# The maximum shift of a host atom and outward shift of the neighbours of point defects in crystals that contain lithium

The following table lists 9 point defects in crystals that contain lithium together with their maximum shift of a host atom and outward shift of the neighbours, values that were obtained from PBEsol calculations carried out in SIESTA.

<table>
<tr><th>crystal</th><th>crystal structure</th><th>defect</th><th>max. shift of a host atom (Å)</th><th>mean outward shift of neighbours (Å)</th></tr>
<tr><td>Li5PCl2</td><td>P2/m</td><td>Li vacancy (site 3 of 5), cell of 31 atoms</td><td>1.24</td><td>-0.149</td></tr>
<tr><td>Li3Sb</td><td>Cu3Au type</td><td>Li-on-Sb antisite, cell of 32 atoms</td><td>0.40</td><td>0.277</td></tr>
<tr><td>Li4AgF5</td><td>C2/m</td><td>Li vacancy (5-fold site), cell of 29 atoms</td><td>0.24</td><td>0.160</td></tr>
<tr><td>Li3Ag</td><td>Fm-3m</td><td>Ag vacancy, cell of 31 atoms</td><td>0.19</td><td>-0.061</td></tr>
<tr><td>Li2AuGe</td><td>F-43m</td><td>Au vacancy, cell of 31 atoms</td><td>0.18</td><td>-0.098</td></tr>
<tr><td>LiO</td><td>P-62m</td><td>Li vacancy (site 1 of 2), cell of 35 atoms</td><td>0.17</td><td>0.067</td></tr>
<tr><td>Li3Au</td><td>Fm-3m</td><td>Au-on-Li antisite (next to 4 Au and 4 Li), cell of 32 atoms</td><td>0.11</td><td>0.043</td></tr>
<tr><td>Li2MgPb</td><td>Heusler</td><td>Pb vacancy, cell of 31 atoms</td><td>0.09</td><td>-0.056</td></tr>
<tr><td>Li2O</td><td>R-3m</td><td>O vacancy, +1.6% biaxial strain in the (111) plane, cell of 23 atoms</td><td>0.07</td><td>0.063</td></tr>
</table>

The largest outward shift of the neighbours in the table is found for the Li-on-Sb antisite in Li3Sb, namely 0.277 Å, and the smallest for the Li vacancy in Li5PCl2, namely -0.149 Å. The maximum shift of a host atom offers little guidance as to the outward shift of the neighbours here, since the two show no clear connection across the table.